Calculated minimum direct gap and ionisation energy of films with (110) faces

The table lists the minimum direct gap and ionisation energy of 13 films with (110) faces, calculated with PW91 in SIESTA 5.4.2. The geometries come from an earlier relaxation with PBEsol.

| crystal | crystal structure | film | minimum direct gap (eV) | ionisation energy (eV) |
|---|---|---|---|---|
| ZrTiO4(110) | C2/m | 10.9 Å | 3.174 | 7.0 |
| Ba2YNbO6(110) | Fm-3m | 6.0 Å | 2.725 | 4.7 |
| V2Zn2O7(110) | C2/m | 15.1 Å | 2.340 | 7.2 |
| Al5B2N7(110) | – | 11 Å, B at the surface | 1.444 | 6.5 |
| GaCuSe2(110) | I-42d | 7.9 Å | 1.272 | 5.1 |
| GaAs(110) | zinc blende | 10.1 Å | 1.169 | 4.9 |
| CdGeAs2(110) | I-42d | 8.4 Å | 0.834 | 4.9 |
| Pb5Se4S(110) | I4/mmm | 9.1 Å | 0.768 | 4.4 |
| InAs(110) | zinc blende | 10.8 Å | 0.762 | 4.8 |
| Sn2SeS3(110) | Imm2 | 10.5 Å | 0.668 | 5.7 |
| Al5In2N7(110) | – | 11 Å, In at the surface | 0.533 | 4.5 |
| TiTaO4(110) | I4_1md | 9.5 Å | 0.368 | 4.6 |
| HfNiSi(110) | half-Heusler | 4.0 Å | 0.333 | 3.6 |

With 7.2 eV, V2Zn2O7(110) has the highest ionisation energy of all, while the ionisation energy of HfNiSi(110), 3.6 eV, is the lowest in the table. Crystals with a higher ionisation energy tend to have a larger minimum direct gap as well, though not without exception. Compare Sn2SeS3(110) and Ba2YNbO6(110): the first has the higher ionisation energy, 5.7 eV against 4.7 eV, but its minimum direct gap is smaller, 0.668 eV against 2.725 eV.